For each of 20 crystals that contain aluminium the table gives Young's modulus and volume per atom from PBEsol calculations run in VASP.

```
crystal	Young's modulus (GPa)	volume per atom (Å³)
AlCu2 (I4/mmm)	121.70	12.3
Y2ScAlN4 (C2/m)	286.00	12.1
Al5Co (P2/m)	152.91	14.4
AlB2BiO6 (C2)	44.42	14.1
GaAlN2 (P3m1)	284.33	10.9
TiAl3Cu (P3m1)	127.42	16.2
LuAlNiRe (F-43m)	127.70	15.4
Al6TeO12 (R-3)	298.23	9.1
Al4Bi2SbAs (P-4m2)	69.72	28.8
Al4Sb2AsP (Pmm2)	87.37	25.3
AlIn2AsP2 (P3m1)	87.12	24.5
AlNi2Cu (P4/mmm)	233.91	11.2
AlIn5As4P2 (Pmm2)	78.24	26.3
AlGaAu (P4mm)	75.42	17.9
Al3Co2Rh (P-3m1)	288.22	11.9
Al2In2Sb3As (Pm)	61.16	30.1
AlGa2In2As5 (R3m)	82.92	24.9
Al2Ga2SbAs3 (P-4m2)	93.63	24.3
Al3Ga2As3P2 (Cm)	110.26	21.8
AlGa2Ag3S6 (P31m)	78.68	18.2
```

The Young's modulus is highest for Al6TeO12 (298.23 GPa) and lowest for AlB2BiO6 (44.42 GPa). A higher Young's modulus generally goes with a smaller volume per atom here, though not in every case.

The tendency fails for Al4Sb2AsP compared with AlB2BiO6. Its Young's modulus is higher (87.37 GPa against 44.42 GPa), but its volume per atom is larger (25.3 Å³ against 14.1 Å³). Compared with AlGaAu, AlIn2AsP2 too combines a higher Young's modulus (87.12 GPa against 75.42 GPa) with a larger volume per atom (24.5 Å³ against 17.9 Å³). The 8 crystals that contain arsenic have a mean Young's modulus of 83.80 GPa, the others one of 176.58 GPa.

Such calculations cannot tell whether all of these crystals can be prepared. Some of them are known only on paper.